Crystals that contain sulfur and their formation energy, band gap, volume per atom and density

We calculated the formation energy, band gap, volume per atom and density of 9 crystals that contain sulfur with WC, using SIESTA, and collected the results in the table.

\begin{tabular}{lrrrr}
\hline
crystal & formation energy (eV/atom) & band gap (eV) & volume per atom (Å³) & density (g/cm³) \\
\hline
FeRuS4 (P2/m) & -0.80 & 0.710 & 14.3 & 5.5 \\
Li8Se3S (Pm-3m) & -1.32 & 3.050 & 17.4 & 2.6 \\
Li2Mg2CS (P4mm) & -0.31 & 1.035 & 16.1 & 1.8 \\
Ge4TeSe2S (Pmm2) & -0.23 & 0.000 & 23.3 & 5.4 \\
CuInS2 (R3m) & -0.46 & 0.000 & 21.1 & 4.8 \\
SnPb3Se2S2 (Pmm2) & -0.59 & 0.000 & 27.1 & 7.4 \\
ZrHfTi2S8 (P2) & -1.46 & 0.204 & 20.0 & 4.3 \\
Ge2SnS3 (Immm) & -0.38 & 0.000 & 21.2 & 4.7 \\
Pb3SeS2 (P-3m1) & -0.67 & 0.300 & 27.0 & 7.8 \\
\hline
\end{tabular}

Where the band gap is larger, the volume per atom is usually smaller. One pair that goes against it is Pb3SeS2 (band gap 0.300 eV, volume per atom 27.0 Å³) and CuInS2 (band gap 0.000 eV, volume per atom 21.1 Å³). Pb3SeS2 has the larger band gap, yet its volume per atom is larger.